### Calculated band gap and effective electron mass of crystals that contain nitrogen

We calculate the band gap and effective electron mass of 10 crystals that contain nitrogen with PBE+D3(BJ), using SIESTA 5.4.2, and collect the values in the table below. The crystal structures come from a prior relaxation with PBE. The mean atomic mass in the table follows from the formula and is not a calculated result.

| crystal | band gap (eV) | mean atomic mass (u) | electron mass (mₑ) |
|---|---|---|---|
| Si2GeN4 (Pm) | 3.4 | 26 | 0.5 |
| Si3Ge3N8 (C2) | 2.8 | 30 | 0.4 |
| SrCaNCl (R3m) | 2.3 | 44 | 0.6 |
| SiGe5N8 (R-3m) | 2.1 | 36 | 0.4 |
| BaCaNCl (R3m) | 1.9 | 57 | 0.7 |
| Si3Ge3N8 (R-3m) | 1.5 | 30 | 0.3 |
| Si2Ge3SnN8 (R-3m) | 1.2 | 36 | 0.3 |
| InAlN2 (Pmn2_1) | 1.1 | 42 | 0.2 |
| Zn2GeSnN4 (Pc) | 1.0 | 47 | 0.1 |
| Ge3Sn3N8 (R-3m) | 0.6 | 49 | 0.1 |

- Ranking the crystals by band gap and by effective electron mass gives broadly similar orders, with a larger band gap usually meaning a larger effective electron mass.
- Counter to this tendency, the effective electron mass of Si3Ge3N8 (C2) (0.4 mₑ) is smaller than that of BaCaNCl (0.7 mₑ), even though the band gap of Si3Ge3N8 (C2) is larger (2.8 eV vs 1.9 eV).
- Among the 3 crystals that contain tin, the mean effective electron mass is 0.2 mₑ, against 0.4 mₑ for all other entries.